### Band gaps calculated for crystals that contain rubidium

For 13 crystals that contain rubidium, the band gaps were calculated with TPSS, using VASP 6.6.1. The results are given in the table below. The calculations were performed on crystal structures previously relaxed with PBE. The mean atomic mass is taken from the formula of each crystal and was not calculated.

```
crystal       structure  band gap (eV)  mean atomic mass (u)
RbTl2Bi         Heusler           0.00                175.80
RbAu          CsCl type           0.42                141.22
RbLuTeSe           Pmm2           1.99                116.75
CsRbSnBr6         F-43m           1.58                 90.72
CsRbSnBr4Cl2      I-4m2           1.77                 80.84
Rb2ScAgBr6        Fm-3m           2.92                 80.32
RbBa2PCl2         P-6m2           1.58                 77.00
CsRbSnBr2Cl4      I-4m2           2.26                 70.97
CsRbSnBrCl5        Imm2           2.46                 66.03
CsRbSnCl6         F-43m           2.85                 61.09
RbInCuN2          P-4m2           0.00                 58.37
RbCu4S3          P4/mmm           0.00                 54.48
RbAlCuN2          P-4m2           0.00                 40.80
```

No consistent pattern links the mean atomic mass to the band gap here.

Calculations of this kind do not show whether all of these crystals can be made, and some of them exist only on paper.